This table covers 7 caesium-doped crystals. Its columns give the maximum gap near the Fermi level, substitution energy and change in volume per atom, computed with r2SCAN using the unnamed plane-wave code.

```
crystal   crystal structure                      defect  max. gap near the Fermi level (eV)  substitution energy (eV)  change in volume (%)
K2Na3Br5             I4/mmm  Cs-doped, cell of 50 atoms                                4.75                     0.405                   2.0
KNaMg2F6             P4/mmm  Cs-doped, cell of 40 atoms                                7.60                     0.760                   2.3
Ba2MgAs2             Cmc2_1  Cs-doped, cell of 30 atoms                                1.29                     2.808                   1.0
BaY2O4               spinel  Cs-doped, cell of 56 atoms                                3.84                     5.384                   0.8
BaYAgTe3               Cmcm  Cs-doped, cell of 36 atoms                                1.14                     2.384                   1.1
BaWO4                I4_1/a  Cs-doped, cell of 24 atoms                                5.05                     6.214                   4.2
Ba2ZrO4              I4/mmm  Cs-doped, cell of 35 atoms                                3.61                     4.792                   1.1
```

For these crystals, the substitution energy and the change in volume per atom show no clear link. Cs-doped BaWO4 has the highest substitution energy here, 6.214 eV. Cs-doped K2Na3Br5 has the lowest, 0.405 eV. Look at the 3 crystals that contain oxygen. On average their substitution energy is 5.463 eV. For the rest it is 1.589 eV. All defects are taken as neutral. The energies refer to atoms exchanged with the pure elements.